The table below lists c-axis thermal expansion coefficient at 300 K, heat capacity at 300 K, transverse speed of sound and minimum direct gap for 8 crystals that contain beryllium, all calculated at the PBEsol level with VASP 6.6.1.

\begin{tabular}{lrrrr}
\hline
crystal & c-axis thermal expansion coefficient at 300 K (×10⁻⁶/K) & isobaric heat capacity at 300 K (J/(K·mol of atoms)) & transverse speed of sound (km/s) & minimum direct gap (eV) \\
\hline
ZnBeS2 (P-4m2) & 6.7 & 20.62 & 3.667 & 3.058 \\
K4BeP2 (R-3m) & 12.8 & 23.54 & 2.262 & 1.222 \\
MgZnBeTe3 (P3m1) & 3.1 & 23.05 & 2.046 & 1.770 \\
BeHgS2 (R3m) & -0.2 & 21.63 & 2.208 & 0.827 \\
BeS (wurtzite) & 5.3 & 18.12 & 5.199 & 5.027 \\
BeO (wurtzite) & 4.0 & 12.94 & 7.150 & 7.469 \\
MgBeSe2 (P3m1) & 0.3 & 21.91 & 2.495 & 2.554 \\
BeSO4 (I-4) & -4.8 & 14.42 & 3.687 & 7.160 \\
\hline
\end{tabular}

In general, the minimum direct gap is larger where the transverse speed of sound is higher, with some exceptions. The trend does not hold for K4BeP2 and MgZnBeTe3. Although K4BeP2 has the higher transverse speed of sound (2.262 km/s against 2.046 km/s), its minimum direct gap is smaller: 1.222 eV against 1.770 eV. Ranked by minimum direct gap, BeO stands at the top with 7.469 eV and BeHgS2 at the bottom with 0.827 eV.